For 7 point defects in crystals that contain tellurium, we collect here the distance to the site's neighbours, maximum gap near the Fermi level and change in volume per atom as calculated with PBEsol using GPAW 26.7.0.

| crystal | crystal structure | defect | mean distance to neighbours (Å) | max. gap near the Fermi level (eV) | change in volume (%) |
|---|---|---|---|---|---|
| ZnTe | I-4m2 | 12.5% Li, +1.5% biaxial strain in the (001) plane | 2.635 | 1.2 | −0.292 |
| ZnGaInTe4 | I-4 | Li-doped, cell of 35 atoms | 2.734 | 1.0 | −0.403 |
| Zn4HgTe5 | I-4 | Cd-doped, cell of 40 atoms | 2.788 | 0.9 | −0.067 |
| Ga7Te10 | R32 | I-doped, cell of 34 atoms | 2.880 | 0.8 | 0.219 |
| CdTe | zinc blende | Pb-doped, cell of 32 atoms | 3.068 | 0.7 | 2.163 |
| Ge2TeS | R3m | 14.3% Bi | 2.917 | 0.3 | 0.476 |
| CdHg2Te3 | C2 | 8.33% Bi | 2.799 | 0.3 | 0.067 |

Broadly, crystals with a larger maximum gap near the Fermi level tend to have a smaller distance to the site's neighbours. Not every crystal follows this pattern. Compare Pb-doped CdTe and CdHg2Te3 with 8.33% Bi, whose maximum gap near the Fermi level values are 0.7 eV and 0.3 eV, respectively. Although the maximum gap near the Fermi level of Pb-doped CdTe is larger, its distance to the site's neighbours (3.068 Å) is larger than that of CdHg2Te3 with 8.33% Bi (2.799 Å).